## Data brief on crystals that contain indium: mean nearest-neighbour distance, formation energy and density

For 16 crystals that contain indium, I give the mean nearest-neighbour distance, formation energy and density below. These are calculated values, obtained with r2SCAN as implemented in VASP. The mean atomic mass needs no calculation. It is fixed by the formula.

```
crystal              mean nearest-neighbour distance (Å)  mean atomic mass (u)  formation energy (eV/atom)  density (g/cm³)
In2Ag2Au3Sb3 (Pm)                                 2.8205                 140.2                        0.02             10.0
AlGaInBiSb4 (Ama2)                                2.7575                 113.4                       -0.05              5.5
Ga2In3Sb5 (C2)                                    2.7139                 109.3                       -0.23              5.6
In4BiSbP2 (Cm)                                    2.6432                 106.5                       -0.18              5.7
In3Sb2P (P3m1)                                    2.6955                 103.2                       -0.23              5.4
In2CuPSe2 (I-4m2)                                 2.4888                  80.4                       -0.49              5.3
AlGa2InSbAs3 (R3m)                                2.5222                  78.5                       -0.35              5.1
In4AsN3 (Cm)                                      2.2358                  72.0                        0.01              6.5
Na3Zr3In2C2 (P-4m2)                               2.4747                  59.6                       -0.01              5.0
ScIn3N4 (Pm)                                      2.1344                  55.7                       -0.57              6.0
ScIn3O6 (Pc)                                      2.1206                  48.5                       -2.32              6.6
LiInS2 (I-42d)                                    2.4456                  46.5                       -1.15              3.4
ScInCu2O4 (P-3m1)                                 1.9108                  43.9                       -1.98              5.5
ScGa2InO6 (R3)                                    1.9725                  39.5                       -2.45              6.0
Sc2Al3InCd3O12 (Cm)                               1.9798                  38.8                       -2.62              5.4
Sc3InO6 (Pc)                                      2.0845                  34.6                       -3.32              4.9
```

The mean nearest-neighbour distance is largest for In2Ag2Au3Sb3 and smallest for ScInCu2O4, at 2.8205 Å and 1.9108 Å respectively. Where the mean atomic mass is higher, the mean nearest-neighbour distance is usually larger too. Compare ScInCu2O4 with Sc3InO6: ScInCu2O4 has the higher mean atomic mass (43.9 u versus 34.6 u), but a mean nearest-neighbour distance (1.9108 Å) that is smaller than that of Sc3InO6 (2.0845 Å). I find another exception in ScIn3N4 and LiInS2: ScIn3N4 has the higher mean atomic mass of the two (55.7 u versus 46.5 u) and still shows a smaller mean nearest-neighbour distance (2.1344 Å versus 2.4456 Å).